Calculations with SCAN in VASP 6.6.1 give the densities of states near the Fermi level of the 13 crystals that contain indium listed in the table below. The geometry of each crystal comes from an earlier relaxation with PBE, which is a different method from the one used here. The mean atomic mass in the table is not a result of the calculations. It follows directly from the formula.

```
crystal,structure,DOS within 0.2 eV of the Fermi level (states/eV per atom),mean atomic mass (u)
GaIn2SbP2,I4mm,0.512,81
AlIn3,P-6m2,0.445,93
In2Pb,cubic Laves,0.481,146
InNi2Sb,Immm,0.517,88
In2SbN,P3m1,0.348,91
Ta2InC,P6_3/mmc,0.407,122
InPd5As,P4/mmm,0.170,103
InAu2Sb3,P3m1,0.554,146
Mg2In3Ag3,P-6m2,0.281,90
TiIn3N4,Pm-3m,0.413,56
GaInSbN,R3m,0.220,80
BaSrInBiSe6,F-43m,0.674,102
AlIn3Sb3N,Pmm2,0.175,94
```

Of all the crystals in the table, BaSrInBiSe6 has the highest density of states near the Fermi level, 0.674 states/eV per atom, and InPd5As the lowest, 0.170 states/eV per atom. The mean atomic mass and the density of states near the Fermi level do not appear to be related in any clear way for these crystals. GaIn2SbP2 and GaInSbN have nearly the same mean atomic mass, 81 u and 80 u, but clearly different density of states near the Fermi level: 0.512 states/eV per atom for GaIn2SbP2 and 0.220 states/eV per atom for GaInSbN. The 4 crystals that contain nitrogen have a mean density of states near the Fermi level of 0.289 states/eV per atom, the others one of 0.449 states/eV per atom.

Whether all of these crystals can be made is not something a calculation of this kind can show, and some are known only on paper.